The gap between filled and empty levels and defect formation energy of point defects in crystals that contain tin from calculations

This table gives calculated gap between filled and empty levels and defect formation energy for 9 point defects in crystals that contain tin. All values come from r2SCAN+D3(BJ) calculations that we run in GPAW.

| crystal | crystal structure | defect | gap between filled and empty levels (eV) | defect formation energy (eV) |
|---|---|---|---|---|
| TiSnS4 | P-3m1 | Ti vacancy, cell of 23 atoms | 1.3 | 5.89 |
| Sn4SeS7 | Cm | Sn vacancy (site 3 of 4), cell of 23 atoms | 1.2 | 3.84 |
| PtSn3S8 | C2/m | Sn vacancy (site 1 of 2), cell of 23 atoms | 1.4 | 3.73 |
| Sn4Se7S | Pm | S-on-Sn antisite (site 3 of 4), cell of 24 atoms | 1.0 | 2.74 |
| TiSnSe2S2 | P3m1 | S-on-Sn antisite, cell of 24 atoms | 0.4 | 2.62 |
| ZrSnSeS3 | P3m1 | Se-on-Sn antisite, cell of 24 atoms | 1.1 | 2.22 |
| HfSnS4 | P-3m1 | S interstitial, cell of 25 atoms | 1.0 | 1.43 |
| Sn3Se5S | P31m | H interstitial, cell of 28 atoms | 0.0 | 0.60 |
| TiSnSeS3 | P3m1 | O interstitial, cell of 37 atoms | 0.3 | -0.87 |

The Ti vacancy in TiSnS4 has the highest defect formation energy in the table (5.89 eV), and the O interstitial in TiSnSeS3 has the lowest defect formation energy (-0.87 eV). As a rule, the table shows a larger gap between filled and empty levels for crystals whose defect formation energy is higher. The trend breaks for the S-on-Sn antisite in Sn4Se7S and the Se-on-Sn antisite in ZrSnSeS3. Although the defect formation energy of the S-on-Sn antisite in Sn4Se7S is higher (2.74 eV, compared with 2.22 eV for the Se-on-Sn antisite in ZrSnSeS3), the gap between filled and empty levels of the S-on-Sn antisite in Sn4Se7S is smaller (1.0 eV, compared with 1.1 eV). The mean defect formation energy is 1.86 eV for the 6 crystals that contain selenium, compared with 3.68 eV for the rest of the table. All defects here are neutral. Their energies refer to atoms exchanged with the pure elements.